The table lists the calculated ionisation energy, surface energy, electron affinity and minimum direct gap of 9 films with (010) faces. All values were obtained with PBE in GPAW.

```
crystal,crystal structure,film,ionisation energy (eV),surface energy (J/m²),electron affinity (eV),minimum direct gap (eV)
Nb2Se3(010),P2_1/m,5.2 Å,4.715,0.67,4.41,0.3
TlAgTe(010),Pnma,9.9 Å,4.726,0.19,3.49,1.2
Ge5Te3SeS(010),Cm,8.2 Å,4.882,0.20,4.03,0.9
GaCuTeSe(010),Cc,12.5 Å,4.930,0.29,4.15,0.8
Ge2TeS(010),Cm,4.0 Å,4.986,0.16,3.95,1.3
NaBiS2(010),Fdd2,8.8 Å,4.995,0.23,3.77,1.2
AlGa2As2P(010),Imm2,4.0 Å,5.227,0.56,3.36,1.9
CsPbBr3(010),Pnma,7.0 Å,6.237,0.15,3.13,3.1
SiGeO4(010),Cmmm,15.5 Å,7.682,0.94,5.64,2.1
```

Of the crystals listed, SiGeO4(010) has the highest ionisation energy (7.682 eV) and Nb2Se3(010) the lowest ionisation energy (4.715 eV). The ionisation energies and minimum direct gaps in the table are broadly correlated: crystals with a higher ionisation energy mostly show a larger minimum direct gap. Counter to this tendency, the minimum direct gap of GaCuTeSe(010) (0.8 eV) is smaller than that of TlAgTe(010) (1.2 eV), even though the ionisation energy of GaCuTeSe(010) is higher (4.930 eV vs 4.726 eV).